The 7 crystals of three elements in the table come with their net spin moments per atom. These are vdW-DF2 results from VASP. Structure relaxation was done separately, with PBEsol. The mean atomic mass is not a calculated result. It follows from the formula.

```
crystal         structure  mean atomic mass (u)  net moment per atom (μB)
RbMnSb             P4/nmm                 87.39                     0.000
CsMnSb             P4/nmm                103.20                     0.000
HfTiCu3              P4mm                 83.40                     0.032
HfTiCu3            P2_1/m                 83.40                     0.049
Ca2CoO3              Immm                 31.18                     0.167
Ca2FeO3              Immm                 30.67                     0.335
LaFeO3   cubic perovskite                 48.55                     0.473
```

Where the mean atomic mass is higher, the net spin moment per atom is usually smaller. LaFeO3 breaks the pattern when set beside Ca2CoO3. Its mean atomic mass is higher (48.55 u against 31.18 u). Its net spin moment per atom, however, is larger (0.473 μB against 0.167 μB). The mean net spin moment per atom is 0.325 μB for the 3 crystals that contain oxygen. It is 0.020 μB for all other entries.